Crystals that contain indium: maximum atomic spin moment, formation energy and volume per atom

The entries in the table are the maximum atomic spin moment, formation energy and volume per atom of 9 crystals that contain indium, computed with PBE in VASP 6.6.1.

```
crystal        structure  max. spin moment of an atom (μB)  formation energy (eV/atom)  volume per atom (Å³)
Mn2InBiO6             R3                               3.9                      -1.493                  12.1
Mn5In4Ni10Sb        R-3m                               3.6                      -0.092                  13.8
In2Co             I4/mmm                               0.8                       0.202                  19.2
In3Tl4Co3          Im-3m                               1.1                       0.235                  22.1
Y12InCo6            Im-3                               0.0                      -0.252                  23.9
Sr4In13Fe3Au6      P-6m2                               2.4                      -0.276                  24.1
Sr2MnInGe2          Pnma                               3.5                      -0.345                  25.3
Y10In3Fe        P6_3/mmc                               0.0                      -0.286                  28.4
La4InCo            F-43m                               0.0                      -0.258                  29.5
```

- If we separate the 3 crystals that contain manganese from the others, their mean maximum atomic spin moment is 3.7 μB against 0.7 μB.
- Crystals with a larger maximum atomic spin moment tend to have a smaller volume per atom, although the trend is not without exceptions.
- Sr2MnInGe2 and In2Co go against this trend. Sr2MnInGe2 has the larger maximum atomic spin moment of the two (3.5 μB against 0.8 μB), yet its volume per atom, 25.3 Å³, is larger than that of In2Co, 19.2 Å³.